**Crystals of the CsCl type: maximum zone-centre phonon frequency without LO shift, density, Fermi velocity and lattice parameter a**

For 10 crystals of the CsCl type, maximum zone-centre phonon frequency without LO shift, density, Fermi velocity and lattice parameter a as calculated with vdW-DF-cx using SIESTA.

```
crystal  max. phonon at Γ, no LO shift (cm⁻¹)  density (g/cm³)  mean Fermi velocity (×10⁵ m/s)   a (Å)
FeRu                                    149.5            10.36                            3.87  2.9301
AlIr                                    299.3            13.42                            4.01  3.0049
TaMo                                    226.2            13.97                            8.19  3.2043
GaAg                                    116.1             8.43                           12.00  3.2700
TiIn                                    217.5             7.13                            2.31  3.3588
HfIn                                    149.6            11.39                            3.86  3.4971
ZrIn                                    175.0             7.83                            3.22  3.5224
MgSc                                    271.8             2.52                            3.18  3.5738
LaHg                                     96.2             9.98                            3.72  3.8365
BaIn                                     96.7             5.63                            5.22  4.2052
```

Crystals with a higher density mostly have a smaller lattice parameter a. LaHg and TiIn go against this. LaHg has the higher density (9.98 g/cm³ against 7.13 g/cm³) but a larger lattice parameter a (3.8365 Å against 3.3588 Å). Averaged over the 4 crystals that contain indium, lattice parameter a is 3.6459 Å. The remaining crystals average 3.3033 Å.